### Mean nearest-neighbour distance and density of states near the Fermi level of crystals of space group P6_3mc from calculation

I ran r2SCAN calculations in VASP for 12 crystals of space group P6_3mc, and the table gives the mean nearest-neighbour distance and density of states near the Fermi level that came out of them.

| crystal | mean nearest-neighbour distance (Å) | DOS within 0.2 eV of the Fermi level (states/eV per atom) |
|---|---|---|
| YAgSn | 2.888 | 0.14 |
| LuCdGe | 2.848 | 0.35 |
| LuCuSn | 2.731 | 0.13 |
| LiYGe | 2.716 | 0.15 |
| LiScGe | 2.607 | 0.19 |
| Ge3Sn | 2.506 | 0.03 |
| AgSnN | 2.347 | 0.03 |
| Ge3C | 2.130 | 0.13 |
| RuWCN | 2.055 | 0.59 |
| TiC | 2.044 | 0.10 |
| TiRuCN | 1.989 | 0.42 |
| TaSiC2 | 1.961 | 0.31 |

There is no clear tendency linking the densities of states near the Fermi level and the mean nearest-neighbour distances of these crystals.